## Table: band gaps of crystals with the half-Heusler structure

The table lists band gaps for 11 crystals with the half-Heusler structure, calculated with LDA in FLEUR. These calculations use structures previously relaxed with r2SCAN. The mean atomic mass follows directly from the formula and is not a calculated value.

```
crystal  band gap (eV)  mean atomic mass (u)
InAuPd            0.00                139.40
InAuGe            0.00                128.14
VPtSi             0.00                 91.37
AlCuRu            0.00                 63.87
InCuGe            0.00                 83.67
YPdSb             0.24                105.70
YNiSb             0.29                 89.79
LiZnAs            0.49                 49.08
LiZnSb            0.52                 64.69
LiZnN             0.73                 28.78
LiZnP             1.17                 34.43
```

Along LiZnN 0.73 eV, LiZnP 1.17 eV, LiZnAs 0.49 eV, LiZnSb 0.52 eV, one element moves down its group, but the band gap neither rises nor falls all the way. Crystals with a larger band gap mostly have a lower mean atomic mass.

Not every pair follows this. For YPdSb the band gap is 0.24 eV, for AlCuRu it is 0.00 eV, yet the mean atomic mass of YPdSb, at 105.70 u, is higher than the 63.87 u of AlCuRu. The 4 crystals that contain zinc have a mean band gap of 0.73 eV. The others average 0.08 eV.